### Calculated values: surface energy and mean nearest-neighbour distance of films that contain gallium

The table lists the calculated surface energy and mean nearest-neighbour distance of 6 films that contain gallium, obtained with PET-OMAD-S in UPET.

| crystal | crystal structure | film | surface energy (J/m²) | mean nearest-neighbour distance (Å) |
|---|---|---|---|---|
| GaIn2Te2Se(11-20) | P3m1 | 6.3 Å | 0.365 | 2.7809 |
| Ga3As2P(100) | I-4m2 | 4.0 Å | 0.601 | 2.3525 |
| Ga3AlAs4(11-20) | R3m | 10.0 Å | 0.679 | 2.4387 |
| Ga2In3P5(100) | I-4m2 | 8.2 Å | 0.735 | 2.4333 |
| Ga2InP3(010) | Imm2 | 5.9 Å | 0.852 | 2.3689 |
| GaN(10-10) | wurtzite | 11.2 Å | 1.715 | 1.8937 |

A higher surface energy mostly goes with a smaller mean nearest-neighbour distance. Compared with Ga3As2P(100), Ga2In3P5(100) has the higher surface energy (0.735 J/m² against 0.601 J/m²), yet its mean nearest-neighbour distance is larger, at 2.4333 Å against 2.3525 Å. Of all entries, GaN(10-10) has the highest surface energy and GaIn2Te2Se(11-20) the lowest surface energy, with 1.715 J/m² and 0.365 J/m².